This brief records the minimum optical phonon frequency, formation energy and Debye temperature calculated for 11 crystals that contain calcium. All values came from SevenNet-0 calculations run in SevenNet.

```
crystal,min. optical phonon at Γ (cm⁻¹),formation energy (eV/atom),elastic Debye temperature (K)
Ca2MgSbN (P4/mmm),46.7,-0.94,366.18
Ca2NbBiO6 (Amm2),49.8,-2.41,193.31
Ca3SnO (Pm-3m),92.3,-1.67,334.36
Ca2HfRuO6 (C2/m),68.5,-2.59,461.30
Ba2Na4SrCaBi4 (C2/m),26.0,-0.72,137.62
Ca2LaRuO6 (C2/m),76.5,-2.39,364.90
CaHf2PbO6 (P4/mmm),-140.6,-2.94,434.34
Ca2LaSiP (P4mm),28.9,-0.34,176.23
CaMg2CdTe4 (Cm),28.9,-0.92,150.03
Ca3ZnSe4 (Pm-3m),-108.6,-1.57,279.21
Ca6TiO8 (Fm-3m),117.5,-3.04,595.21
```

The formation energy mostly fell as the Debye temperature rose across the table. Ca2MgSbN and Ca2NbBiO6 went against this tendency. Ca2MgSbN had the higher Debye temperature (366.18 K against 193.31 K), yet its formation energy (-0.94 eV/atom) was higher than that of Ca2NbBiO6 (-2.41 eV/atom). Ca2MgSbN and Ca2LaRuO6 had nearly the same Debye temperature (366.18 K and 364.90 K) but clearly different formation energies (-0.94 eV/atom and -2.39 eV/atom). Of all entries, Ca6TiO8 gave the highest Debye temperature (595.21 K) and Ba2Na4SrCaBi4 the lowest (137.62 K).

Imaginary phonon frequencies were reported with a minus sign in the table. Their presence meant the structure could not be stable in this form. Whether every crystal listed here can be synthesised was not established by the calculations. Some are known only as hypothetical structures.